Table of minimum direct gap, ionisation energy and electron affinity for films with (001) faces that contain oxygen

Calculations with r2SCAN in VASP 6.6.1 provided the minimum direct gap, ionisation energy and electron affinity of the 18 films with (001) faces that contain oxygen listed here. The geometries were taken from an earlier relaxation with PBE.

\begin{tabular}{lrrrrr}
\hline
crystal & crystal structure & film & minimum direct gap (eV) & ionisation energy (eV) & electron affinity (eV) \\
\hline
Li2CO3(001) & C2/c & 11.5 Å & 5.9 & 6.417 & 0.7 \\
SrCO3(001) & Pnma & 12.7 Å & 4.4 & 4.787 & 0.4 \\
Li2HIO(001) & Pnma & 13.2 Å & 4.4 & 6.056 & 1.7 \\
HfGeO4(001) & I4\_1/a & 10.6 Å & 4.3 & 7.933 & 3.9 \\
MgO(001) & rock salt & 17.0 Å & 4.3 & 5.484 & 1.2 \\
HfO2(001) & I4\_1/amd & 10.6 Å & 4.2 & 6.152 & 2.1 \\
SiO2(001) & P4\_12\_12 & 8.9 Å & 4.2 & 8.449 & 4.3 \\
ScNbO4(001) & I4\_1/a & 5.3 Å & 4.2 & 7.431 & 3.3 \\
La4Y2O9(001) & C2/m & 8.8 Å & 4.0 & 5.121 & 1.1 \\
YNbO4(001) & P2/c & 10.6 Å & 3.9 & 7.499 & 3.7 \\
Si5S2O8(001) & – & 9 Å, S at the surface & 3.4 & 7.385 & 4.1 \\
ZrTiO4(001) & P2/c & 10.3 Å & 2.7 & 6.471 & 3.8 \\
MgGeO3(001) & C2/c & 10.3 Å & 2.6 & 6.971 & 4.4 \\
TiO2(001) & – & 7 Å, O at the surface & 2.2 & 6.513 & 4.6 \\
Ge5S2O8(001) & – & 9 Å, S at the surface & 1.9 & 7.243 & 5.4 \\
Ge3SeO5(001) & – & 11 Å, Se at the surface & 1.6 & 6.627 & 5.0 \\
CdO(001) & rock salt & 11.9 Å & 1.3 & 5.067 & 4.9 \\
SnO2(001) & Pbcn & 7.9 Å & 1.0 & 7.598 & 6.6 \\
\hline
\end{tabular}

In this set, SnO2(001) has the smallest minimum direct gap, 1.0 eV, and Li2CO3(001) the largest, 5.9 eV. As a tendency, the minimum direct gap is smaller for the crystals with a larger electron affinity. The tendency fails for HfGeO4(001) and La4Y2O9(001). Although HfGeO4(001) has the larger electron affinity, 3.9 eV against 1.1 eV, its minimum direct gap of 4.3 eV is larger than the 4.0 eV of La4Y2O9(001).